## Point defects in crystals that contain germanium compared by substitution energy and distance to the site's neighbours

This table holds 13 point defects in crystals that contain germanium. Each row gives the substitution energy and distance to the site's neighbours, calculated with r2SCAN+rVV10 in the unnamed plane-wave code.

```
crystal      crystal structure                                                                defect  substitution energy (eV)  mean distance to neighbours (Å)
GeO2                    P3_121                                            Ni-doped, cell of 27 atoms                       5.0                             1.79
CdGeAs2                  I-42d                                            Ag-doped, cell of 40 atoms                       1.1                             2.55
SrNi2Ge               P6_3/mmc                                            Ag-doped, cell of 32 atoms                       0.7                             2.60
ZnGeAs2                  I-42d                                            Pb-doped, cell of 40 atoms                       0.7                             2.66
ScGaSiGeO7                  P1                                            Sn-doped, cell of 44 atoms                       0.5                             1.98
GeSb2Te2Se2                  –                                     As-doped, sheet, cell of 28 atoms                       0.5                             2.73
Si2Ge                    P-3m1  Ga-doped, −1.2% biaxial strain in the (0001) plane, cell of 54 atoms                       0.3                             2.37
Pt2Ge                    P-62m                                            Ni-doped, cell of 27 atoms                       0.3                             2.76
SiGe7                   Pmn2_1                                            Al-doped, cell of 32 atoms                       0.2                             2.44
GeBi4Te7                 P-3m1                                             S-doped, cell of 36 atoms                      -0.1                             2.76
GeSb2Te4                   R3m                                            Tl-doped, cell of 28 atoms                      -0.2                             3.02
Ge3Bi2Te6                  R3m                                            Se-doped, cell of 33 atoms                      -0.3                             3.14
GeSb4Te6S                P-3m1                                            Pb-doped, cell of 36 atoms                      -0.4                             3.18
```

- The substitution energy of Ni-doped GeO2 is 5.0 eV. This is the highest value here. The lowest value belongs to Pb-doped GeSb4Te6S, at -0.4 eV.
- As a rule, a higher substitution energy comes with a smaller distance to the site's neighbours. The rule is a tendency, not a law.
- An exception is Pb-doped ZnGeAs2 against Ga-doped Si2Ge: Pb-doped ZnGeAs2 has the higher substitution energy of the two (0.7 eV against 0.3 eV), yet its distance to the site's neighbours of 2.66 Å is larger than that of Ga-doped Si2Ge (2.37 Å).
- The 5 crystals that contain tellurium have a mean substitution energy of -0.1 eV. The others have a mean of 1.1 eV.